Calculated Fermi velocity, formation energy, band gap and volume per atom for crystals of space group Fm-3m that contain silicon

This covers 6 crystals of space group Fm-3m that contain silicon. For each one the table gives Fermi velocity, formation energy, band gap and volume per atom, calculated with PBEsol in VASP 6.6.1.

| crystal | mean Fermi velocity (×10⁵ m/s) | formation energy (eV/atom) | band gap (eV) | volume per atom (Å³) |
|---|---|---|---|---|
| Au3Si | 11.55 | 0.118 | 0.0 | 16.75 |
| Ni3Si | 4.64 | -0.446 | 0.0 | 10.46 |
| Ru3Si | 2.37 | 0.025 | 0.0 | 13.24 |
| V3Si | 2.08 | -0.349 | 0.0 | 12.59 |
| Cu3Si | 10.98 | -0.059 | 0.0 | 11.63 |
| Cr3Si | 2.97 | -0.199 | 0.0 | 11.21 |

The highest formation energy in the table belongs to Au3Si (0.118 eV/atom). The lowest belongs to Ni3Si (-0.446 eV/atom). If you sort by volume per atom, the formation energy mostly rises along with it. A larger volume per atom tends to mean a higher formation energy. It doesn't hold for every pair. V3Si has a volume per atom of 12.59 Å³ and Cu3Si one of 11.63 Å³. Still, the formation energy of V3Si (-0.349 eV/atom) is lower than that of Cu3Si (-0.059 eV/atom).